**Survey of volumes per atom across crystals of space group Pm-3m**

For 9 crystals of space group Pm-3m, the volumes per atom were calculated with PBEsol using GPAW, and the results are collected in the table below. The column for mean atomic mass follows from each formula alone and is independent of the calculations.

| crystal | volume per atom (Å³) | mean atomic mass (u) |
|---|---|---|
| LaLu3S4 | 20.4 | 99.0 |
| Na4ClF3 | 15.4 | 23.1 |
| Y3SnC | 22.5 | 79.5 |
| Y3InN4 | 13.9 | 54.7 |
| Mg3NF3 | 10.6 | 20.6 |
| Cs3TeH | 38.8 | 105.5 |
| Mn3ZnC | 10.9 | 48.4 |
| RhRu3N | 12.3 | 84.0 |
| Be3NF3 | 6.9 | 14.0 |

- At 38.8 Å³, the volume per atom of Cs3TeH exceeds that of every other entry, and at 6.9 Å³, the volume per atom of Be3NF3 is below all the rest.
- Taken as a whole, the table suggests that a larger volume per atom usually accompanies a higher mean atomic mass.
- RhRu3N and Na4ClF3 illustrate an exception: the mean atomic mass of RhRu3N (84.0 u) is higher than that of Na4ClF3 (23.1 u), but the volume per atom of RhRu3N (12.3 Å³) is smaller than that of Na4ClF3 (15.4 Å³).
- Averaged over the 4 crystals that contain nitrogen, the volume per atom is 10.9 Å³. For the remaining crystals the average is 21.6 Å³.